A table of point defects in crystals that contain bismuth and their change in volume per atom and distance to the site's neighbours

This table covers 13 point defects in crystals that contain bismuth. Its columns show the change in volume per atom and distance to the site's neighbours. Each value is the result of a calculation with PBEsol, done in GPAW 26.7.0.

| crystal | crystal structure | defect | change in volume (%) | mean distance to neighbours (Å) |
|---|---|---|---|---|
| LaFe2BiO6 | R3 | 25% Ti | 3.74 | 1.96 |
| Al3BiSbAs | P3m1 | Pb-doped, cell of 24 atoms | 2.74 | 2.86 |
| Li3Bi | Fm-3m | 2.08% In | 2.25 | 3.03 |
| KBi2 | cubic Laves | Cs-doped, cell of 24 atoms | 0.86 | 3.97 |
| CuBi2 | I4/mcm | Pt-doped, cell of 24 atoms | 0.21 | 2.96 |
| LiBi | P4/mmm | 6.25% Zn | 0.00 | 3.19 |
| Li6BiSb | R-3m | Ge-doped, −0.5% biaxial strain in the (0001) plane, cell of 32 atoms | -0.56 | 2.73 |
| Mg4GaBi | R-3m | 25% Pb | -0.63 | 2.94 |
| In5BiSb4 | Imm2 | 25% Se | -0.64 | 2.75 |
| YPtBi | half-Heusler | Ni-doped, cell of 24 atoms | -1.25 | 2.82 |
| Rh2Bi | antifluorite | Al-doped, cell of 24 atoms | -2.47 | 2.51 |
| NiBi | NiAs type | 25% Sb | -2.70 | 2.64 |
| LuBi | rock salt | 25% Hf | -3.54 | 3.03 |

At the top for change in volume per atom stands LaFe2BiO6 with 25% Ti, with 3.74 %. At the bottom stands LuBi with 25% Hf, with -3.54 %. In this set, the distance to the site's neighbours does not track the change in volume per atom. The two seem unrelated.